## Crystals of space group C2/m: band gap on the k-point mesh, maximum atomic spin moment and formation energy

Calculated values (PBE+U, VASP) of the band gap on the k-point mesh, maximum atomic spin moment and formation energy are listed for 7 crystals of space group C2/m. Zero stands for any gap under 0.1 eV. The column of mean atomic mass is derived from the formula alone.

```
crystal     gap on the k-point mesh (eV)  max. spin moment of an atom (μB)  formation energy (eV/atom)  mean atomic mass (u)
LuV4Cr3O12                           0.0                              3.71                       -2.50                 36.34
LuVMn6O12                            0.4                              3.99                       -2.24                 37.38
V4Sb2O11                             0.0                              1.15                       -2.20                 36.66
Sr2Mn6O13                            0.0                              3.52                       -2.17                 33.95
LiMn2CoO6                            1.7                              3.17                       -1.80                 27.17
Mn2FeBi3O9                           0.0                              4.29                       -1.73                 62.44
CrFePbO5                             1.7                              3.71                       -1.64                 49.38
```

The mean atomic mass tends to be higher where the maximum atomic spin moment is larger. This does not hold for Sr2Mn6O13 and V4Sb2O11. The maximum atomic spin moment of Sr2Mn6O13, 3.52 μB, exceeds the 1.15 μB of V4Sb2O11, but the mean atomic mass of Sr2Mn6O13 is lower: 33.95 u against 36.66 u. The 4 crystals that contain manganese have a mean maximum atomic spin moment of 3.74 μB, the others one of 2.86 μB.